## How crystals of space group R-3m compare in density of states near the Fermi level and Fermi velocity

The table below lists the density of states near the Fermi level and Fermi velocity of 9 crystals of space group R-3m, all calculated with r2SCAN in VASP 6.6.1.

| crystal | DOS within 0.2 eV of the Fermi level (states/eV per atom) | mean Fermi velocity (×10⁵ m/s) |
|---|---|---|
| MgZr | 0.551 | 4.47 |
| HgAsSe2 | 0.445 | 7.52 |
| GaAgTe2 | 0.496 | 6.38 |
| HfMoC2 | 0.297 | 5.37 |
| Mo2BC | 0.362 | 4.21 |
| YZrN2 | 0.233 | 8.39 |
| GaCuS2 | 0.284 | 3.88 |
| MnCo3 | 0.588 | 4.84 |
| ZnPt | 0.461 | 7.56 |

No clear link between Fermi velocity and density of states near the Fermi level emerges from these rows. Of all the crystals listed, MnCo3 has the highest density of states near the Fermi level (0.588 states/eV per atom) and YZrN2 the lowest density of states near the Fermi level (0.233 states/eV per atom).